## On the effective hole mass and minimum direct gap of crystals of space group Imm2 that contain selenium

For 8 crystals of space group Imm2 that contain selenium we list here the effective hole mass and minimum direct gap, which were obtained from calculations with PBE, carried out in Quantum ESPRESSO.

```
crystal      hole mass (mₑ)  minimum direct gap (eV)
Zn3Te2Se               0.18                    0.928
Zn3TeSeS               0.23                    0.978
Zn4HgTeSe4             0.12                    0.352
Mg7Te2Se2S3            0.61                    1.865
ZnCd4Se5               0.15                    0.524
Cd7Te2Se2S3            0.15                    0.323
MgZn4Te4Se             0.23                    1.158
Zn7Te2Se2S3            0.37                    0.879
```

Comparing the minimum direct gap with the effective hole mass, one finds that the two mostly rise together, a larger minimum direct gap going with a larger effective hole mass in most of the table. The tendency does not hold everywhere. Compared with Zn7Te2Se2S3, Zn3TeSeS has the larger minimum direct gap (0.978 eV against 0.879 eV) but an effective hole mass that is smaller, 0.23 mₑ against 0.37 mₑ. The largest minimum direct gap in the table belongs to Mg7Te2Se2S3 and the smallest to Cd7Te2Se2S3, the two values being 1.865 eV and 0.323 eV.